## Computed distance to the site's neighbours, substitution energy, change in volume per atom and density of states near the Fermi level for a set of point defects in crystals that contain barium

We begin with a table of 8 point defects in crystals that contain barium and their distance to the site's neighbours, substitution energy, change in volume per atom and density of states near the Fermi level. The values come from calculations with r2SCAN, carried out in VASP 6.6.1.

```
crystal,crystal structure,defect,mean distance to neighbours (Å),substitution energy (eV),change in volume (%),DOS within 0.4 eV of the Fermi level (states/eV per atom)
BaRh2,cubic Laves,"Sr-doped, cell of 24 atoms",3.222,-0.43,-0.5,1.06
BaAl4,I4/mmm,"Zn-doped, cell of 25 atoms",2.650,-0.14,-0.8,0.24
BaZn2As2,I4/mmm,"P-doped, cell of 25 atoms",2.473,0.03,-0.8,0.03
BaFe2AsP,I4mm,"Sr-doped, cell of 25 atoms",3.629,0.23,-1.3,0.64
BaAlSi,P-6m2,"Ca-doped, cell of 24 atoms",3.507,0.34,-2.3,0.45
BaCu2As2,I4/mmm,"Sn-doped, cell of 25 atoms",2.632,0.71,1.4,0.40
BaIr2B2,I4/mmm,"C-doped, cell of 25 atoms",2.116,1.76,-0.9,0.28
BaSi2,CdI2 type,"W-doped, cell of 27 atoms",2.691,4.46,-2.5,0.44
```

Among the crystals in the table, Sr-doped BaRh2 has the highest density of states near the Fermi level (1.06 states/eV per atom), and P-doped BaZn2As2 has the lowest density of states near the Fermi level (0.03 states/eV per atom). There is a tendency in the table for the distance to the site's neighbours to be larger where the density of states near the Fermi level is higher. The tendency is not without exceptions. Compare Sr-doped BaRh2 with Sr-doped BaFe2AsP: the density of states near the Fermi level of Sr-doped BaRh2, 1.06 states/eV per atom, is higher than the 0.64 states/eV per atom of Sr-doped BaFe2AsP, and yet the distance to the site's neighbours of Sr-doped BaRh2, 3.222 Å, is smaller than that of Sr-doped BaFe2AsP, 3.629 Å. Each defect is neutral, and its energy is calculated for an exchange of atoms with the pure elements.